# Notes on films with (110) faces that contain nickel: mean nearest-neighbour distance and surface energy

Below you find the mean nearest-neighbour distance and surface energy for 16 films with (110) faces that contain nickel. The numbers are calculated values. We used PET-OMat-S in UPET.

| crystal | crystal structure | film | mean nearest-neighbour distance (Å) | surface energy (J/m²) |
|---|---|---|---|---|
| NiPdSi2(110) | P4mm | 6.8 Å | 2.373 | 0.76 |
| Ni2SiGe(110) | Pmm2 | 4.5 Å | 2.350 | 0.77 |
| Al3Ni2Au3(110) | P4mm | 11.5 Å | 2.564 | 0.79 |
| AlNiCu(110) | half-Heusler | 9.9 Å | 2.371 | 1.26 |
| Al5Ni2(110) | C2/m | 10.6 Å | 2.459 | 1.27 |
| AlNi(110) | CsCl type | 4.1 Å | 2.485 | 1.61 |
| NiPd(110) | P4/mmm | 7.7 Å | 2.568 | 1.77 |
| Al3NiRhIr(110) | P4mm | 4.2 Å | 2.523 | 1.77 |
| NiCu(110) | CsCl type | 11.8 Å | 2.443 | 1.83 |
| Al2NiRu(110) | P4/mmm | 8.4 Å | 2.505 | 1.88 |
| MnFe2Ni3(110) | Pmmm | 4.0 Å | 2.395 | 1.98 |
| FeNi5(110) | Pmmm | 6.0 Å | 2.462 | 2.06 |
| NiPt(110) | P4/mmm | 3.8 Å | 2.551 | 2.09 |
| Fe3Ni(110) | Fm-3m | 7.9 Å | 2.431 | 2.17 |
| CoNi(110) | P4/mmm | 5.2 Å | 2.446 | 2.54 |
| Fe4Ni(110) | I4/m | 9.0 Å | 2.429 | 2.55 |

Knowing the mean nearest-neighbour distance of a crystal in this table does not tell you much about its surface energy. The largest mean nearest-neighbour distance belongs to NiPd(110) (2.568 Å). The smallest mean nearest-neighbour distance belongs to Ni2SiGe(110) (2.350 Å).